I calculated the mean nearest-neighbour distance, formation energy and density of 11 crystals that contain nitrogen with PBE, using VASP, and put the results in the table below. The mean atomic mass isn't a calculated result. It follows directly from the formula.

| crystal | structure | mean nearest-neighbour distance (Å) | mean atomic mass (u) | formation energy (eV/atom) | density (g/cm³) |
|---|---|---|---|---|---|
| HfTa4NbC2N4 | P3m1 | 2.234 | 90 | -0.8713 | 13.13 |
| ZrHf2MoN4 | Pmm2 | 2.207 | 75 | -1.3719 | 10.84 |
| AlIn5As3N3 | Cm | 2.231 | 72 | -0.0663 | 5.80 |
| Zr3HfMo2N6 | P-3m1 | 2.250 | 61 | -1.0051 | 8.68 |
| ZrNbN2 | Imma | 2.257 | 53 | -1.3339 | 7.63 |
| ZnSnN2 | P3m1 | 2.067 | 53 | 0.1411 | 6.25 |
| Y3GaN4 | P3m1 | 2.162 | 49 | -1.1846 | 4.90 |
| Ga3InN4 | R3m | 1.982 | 48 | -0.2636 | 6.15 |
| Mg3Si2Ge2SnN8 | P1 | 1.883 | 32 | -0.6078 | 4.31 |
| MgN2 | I4/mmm | 1.550 | 17 | 0.2495 | 2.86 |
| AlB4N5 | R3m | 1.576 | 14 | -0.9976 | 3.40 |

Of all the entries, HfTa4NbC2N4 comes out with the highest density (13.13 g/cm³), while the lowest density belongs to MgN2 (2.86 g/cm³). Crystals with a higher mean atomic mass mostly have a higher density as well, though not in every case. It doesn't hold for every pair. For AlIn5As3N3 I get a mean atomic mass of 72 u and a density of 5.80 g/cm³, for ZrNbN2 a mean atomic mass of 53 u and a density of 7.63 g/cm³, so AlIn5As3N3 has the higher mean atomic mass but its density is lower. The heavier atoms would make AlIn5As3N3 denser than ZrNbN2, but the extra room reverses that: 20.698 Å³ per atom for AlIn5As3N3, against 11.544 Å³ for ZrNbN2. Taking only the 3 crystals that contain hafnium, the average density is 10.88 g/cm³. The remaining crystals average 5.16 g/cm³. These results don't settle whether each crystal can be made, and some of them are purely hypothetical.